## Crystals of space group P6_3/mmc that contain oxygen: computed minimum direct gaps

The minimum direct gaps of 6 crystals of space group P6_3/mmc that contain oxygen, calculated at the revPBE level with GPAW 26.7.0, are listed in the table. The crystal structures were not relaxed in these calculations but taken from a prior relaxation with PBEsol. Mean atomic masses were obtained from the formulae rather than from the calculations.

```
crystal  mean atomic mass (u)  minimum direct gap (eV)
TiO2                     26.6                    3.428
GaCuO2                   41.3                    1.741
GeO2                     34.9                    2.931
SiO2                     20.0                    5.650
CuScO2                   35.1                    2.419
SnO2                     50.2                    1.679
```

The minimum direct gaps range from 1.679 eV for SnO2 to 5.650 eV for SiO2. The mean atomic masses and the minimum direct gaps place the crystals in exactly opposite orders. A steady decline in minimum direct gap is observed along the series SiO2 5.650 eV, GeO2 2.931 eV, SnO2 1.679 eV, in which one element is exchanged for successively heavier members of the same group.